A data brief on crystals that contain calcium: volume per atom, elastic constant C11 and density

We calculated the volume per atom, elastic constant C11 and density of 10 crystals that contain calcium with SevenNet-0, using SevenNet. The results are summarized in the table.

| crystal | volume per atom (Å³) | C11 (GPa) | density (g/cm³) |
|---|---|---|---|
| BaCaV2O6 (P4/mmm) | 12.12 | 171.27 | 5.141 |
| CaRuO3 (cubic perovskite) | 12.17 | 221.92 | 5.160 |
| SrCaNb2O6 (P4/mmm) | 13.47 | 331.62 | 5.050 |
| Ca2NbSnO6 (P4/mmm) | 13.50 | 225.99 | 4.768 |
| SrCaCr2O4 (I4/mmm) | 13.71 | 250.67 | 4.476 |
| BaCaScNbO6 (R3) | 13.78 | 252.99 | 4.955 |
| BaCaCd2O4 (P4/mmm) | 16.49 | 198.56 | 5.870 |
| CaOsTeO2 (P4/mmm) | 18.13 | 224.42 | 7.141 |
| SrCaPd8Sn4 (I422) | 20.45 | 124.22 | 8.431 |
| Ba4CaO5 (I4/mmm) | 20.68 | 103.61 | 5.375 |

Among these crystals, SrCaNb2O6 has the highest elastic constant C11 (331.62 GPa) and Ba4CaO5 the lowest (103.61 GPa). In most cases, a crystal whose elastic constant C11 is higher has a lower density. One exception is CaOsTeO2. Its elastic constant C11 of 224.42 GPa is higher than the 171.27 GPa of BaCaV2O6, but its density, 7.141 g/cm³, is higher than that of BaCaV2O6, 5.141 g/cm³. SrCaNb2O6 and Ca2NbSnO6 also run against the tendency: SrCaNb2O6 has the higher elastic constant C11 (331.62 GPa against 225.99 GPa), yet its density is higher (5.050 g/cm³ against 4.768 g/cm³). The 3 crystals that contain niobium have a mean elastic constant C11 of 270.20 GPa, while the others have a mean of 184.95 GPa. Compare CaRuO3 (elastic constant C11 221.92 GPa, density 5.160 g/cm³) with CaOsTeO2 (elastic constant C11 224.42 GPa, density 7.141 g/cm³): the first property is nearly equal, the second is not.